For 17 point defects in crystals that contain aluminium, the maximum shift of a host atom, outward shift of the neighbours, maximum gap near the Fermi level and defect formation energy were calculated with PBE using VASP 6.6.1, and the results are gathered in the following table.

| crystal | crystal structure | defect | max. shift of a host atom (Å) | mean outward shift of neighbours (Å) | max. gap near the Fermi level (eV) | defect formation energy (eV) |
|---|---|---|---|---|---|---|
| LaAlO3 | I4/mcm | Al vacancy, cell of 39 atoms | 0.168 | 0.1 | 3.535 | 11.71 |
| AlGaO3 | R32 | Ga vacancy, cell of 39 atoms | 0.367 | 0.1 | 3.443 | 8.34 |
| Ca4Al6SO12 | I-43m | Al vacancy, cell of 45 atoms | 0.561 | 0.1 | 3.408 | 12.62 |
| MgAlGaO4 | Imma | Al vacancy, cell of 27 atoms | 0.278 | 0.3 | 2.938 | 11.62 |
| AlBN2 | P-4m2 | Al vacancy, cell of 31 atoms | 0.202 | 0.0 | 2.649 | 6.48 |
| Al2GaN3 | R3 | Al vacancy (site 1 of 2), cell of 47 atoms | 0.245 | 0.2 | 2.381 | 9.02 |
| GaAlN2 | R-3m | Al-on-Ga antisite, cell of 28 atoms | 0.041 | 0.0 | 2.344 | -2.47 |
| Al3InO6 | R3 | O vacancy (3-fold site), cell of 39 atoms | 0.347 | 0.1 | 1.907 | 6.06 |
| AlAuC2N4 | C2/m | N vacancy (site 1 of 2), cell of 23 atoms | 0.605 | 0.1 | 1.803 | 2.43 |
| Al2GaInO6 | Cm | O vacancy (site 2 of 6), cell of 29 atoms | 0.454 | -0.2 | 1.357 | 5.87 |
| YScAlN3 | P3m1 | Al-on-Y antisite, cell of 24 atoms | 0.471 | -0.1 | 0.788 | 1.39 |
| AlNi2SbO6 | R3 | Ni vacancy (site 1 of 2), cell of 39 atoms | 0.137 | 0.1 | 0.736 | 1.18 |
| AlCuSe2 | I-42d | Al-on-Cu antisite, cell of 32 atoms | 0.067 | 0.1 | 0.717 | 2.22 |
| Al5CuS8 | F-43m | S-on-Al antisite (6-fold site), cell of 28 atoms | 0.159 | 0.1 | 0.620 | 4.95 |
| Al7As3P4 | R3m | P vacancy (site 2 of 4), cell of 41 atoms | 0.491 | -0.2 | 0.556 | 4.10 |
| AlGa5P6 | P3m1 | Ga-on-P antisite (site 2 of 6), cell of 36 atoms | 0.114 | 0.1 | 0.495 | 2.42 |
| AlGa2As2P | Imm2 | P vacancy, cell of 29 atoms | 0.438 | -0.2 | 0.284 | 3.59 |

On the whole, crystals with a larger maximum gap near the Fermi level also tend to have a higher defect formation energy, although the tendency is not without exceptions. The Al-on-Ga antisite in GaAlN2 runs against this tendency: its maximum gap near the Fermi level of 2.344 eV is larger than that of the S-on-Al antisite in Al5CuS8 (0.620 eV), yet its defect formation energy, -2.47 eV, is lower than the 4.95 eV found for the S-on-Al antisite in Al5CuS8.

All defects are treated as neutral, with their energies given for the exchange of atoms with the pure elements.